Computed density, band gap and effective electron mass of crystals that contain gold

Below are density, band gap and effective electron mass of 7 crystals that contain gold, calculated with r2SCAN using VASP 6.6.1.

<table>
<tr><th>crystal</th><th>structure</th><th>density (g/cm³)</th><th>band gap (eV)</th><th>electron mass (mₑ)</th></tr>
<tr><td>AuCl</td><td>wurtzite</td><td>8.474</td><td>0.400</td><td>0.2</td></tr>
<tr><td>TaAuN2</td><td>R-3m</td><td>12.575</td><td>0.412</td><td>0.3</td></tr>
<tr><td>ScAuTe2</td><td>R-3m</td><td>6.300</td><td>0.466</td><td>0.3</td></tr>
<tr><td>Cs2AgAuBr6</td><td>I4/mmm</td><td>5.071</td><td>0.608</td><td>0.3</td></tr>
<tr><td>ZrAlAu</td><td>half-Heusler</td><td>8.412</td><td>0.737</td><td>0.4</td></tr>
<tr><td>AuSi2N3</td><td>Cmc2_1</td><td>7.352</td><td>2.053</td><td>1.3</td></tr>
<tr><td>Cs3AuTe</td><td>P6_3/mmc</td><td>3.778</td><td>2.287</td><td>0.6</td></tr>
</table>

On the whole, band gap follows effective electron mass: where the effective electron mass is larger, the band gap tends to be larger. Compare AuSi2N3 with Cs3AuTe. AuSi2N3 has the larger effective electron mass, 1.3 mₑ against 0.6 mₑ, and still its band gap of 2.053 eV is smaller than the 2.287 eV of Cs3AuTe. The band gap is largest for Cs3AuTe and smallest for AuCl, at 2.287 eV and 0.400 eV respectively.